### Results for carbon-doped crystals: change in volume per atom, distance to the site's neighbours and substitution energy

Here you will find 10 carbon-doped crystals together with their change in volume per atom, distance to the site's neighbours and substitution energy. Every value comes from an r2SCAN calculation run in VASP 6.6.1.

```
crystal,crystal structure,defect,change in volume (%),mean distance to neighbours (Å),substitution energy (eV)
Ag5Pb2O6,P-31m,"C-doped, cell of 26 atoms",-0.68,2.1668,4.98
Sc5AlN6,P2/m,"C-doped, cell of 24 atoms",1.03,2.2585,4.26
YSc2N3,P2/m,"C-doped, cell of 24 atoms",0.92,2.3438,4.01
Sc3InN4,Pmmm,"C-doped, cell of 32 atoms",0.72,2.3122,3.63
Sr6GaN5,P6_3/mcm,"C-doped, cell of 24 atoms",1.08,1.9556,3.05
Au2P3,C2/m,"C-doped, cell of 30 atoms",-2.58,1.8019,1.74
NbN,NiAs type,"C-doped, cell of 36 atoms",0.45,2.2371,1.73
GeN2,Pa-3,"C-doped, cell of 24 atoms",1.29,1.4226,1.57
TiTaWN3,P3m1,"C-doped, cell of 24 atoms",0.39,2.2091,0.62
WN,WC type,"C-doped, cell of 36 atoms",0.08,2.1793,-0.57
```

The substitution energy does not follow the change in volume per atom in any obvious pattern within this set. Of all entries, C-doped Au2P3 has the smallest change in volume per atom and C-doped GeN2 the largest, at −2.58 % and 1.29 % respectively.

Defect energies are given for neutral defects, with atoms exchanged with the pure elements.